## Density of states near the Fermi level and mean nearest-neighbour distance of single layers from calculation

Below are the calculated density of states near the Fermi level and mean nearest-neighbour distance of 16 single layers. All values come from r2SCAN+rVV10 calculations in VASP 6.6.1.

| crystal | DOS within 0.2 eV of the Fermi level (states/eV per atom) | mean nearest-neighbour distance (Å) |
|---|---|---|
| TaMoS4 | 0.37 | 2.426 |
| ReWSeS3 | 0.48 | 2.407 |
| SnTeS | 0.29 | 2.724 |
| Ti2Te2C | 0.82 | 2.379 |
| TaSe2 | 0.76 | 2.598 |
| FeCl2 | 0.72 | 2.452 |
| RuO2 | 1.00 | 1.992 |
| Ga2GeSe4 | 0.20 | 2.546 |
| TaSeS | 0.79 | 2.512 |
| IrO2 | 0.84 | 2.018 |
| Re2Se3S | 0.25 | 2.445 |
| FeBr2 | 0.84 | 2.605 |
| CoPS3 | 0.46 | 2.115 |
| NbSe2 | 0.92 | 2.603 |
| ReSnS4 | 0.39 | 2.295 |
| PtS | 0.51 | 2.314 |

- No clear link between the mean nearest-neighbour distance and the density of states near the Fermi level is apparent in these data.
- In this set, Ga2GeSe4 has the lowest density of states near the Fermi level, 0.20 states/eV per atom, and RuO2 the highest, 1.00 states/eV per atom.
- Of the crystals in the table, 8 contain sulfur. Their mean density of states near the Fermi level is 0.44 states/eV per atom, while the others average 0.76 states/eV per atom.
- Although the mean nearest-neighbour distance of TaMoS4 (2.426 Å) is close to that of FeCl2 (2.452 Å), their density of states near the Fermi level differs clearly: 0.37 states/eV per atom against 0.72 states/eV per atom.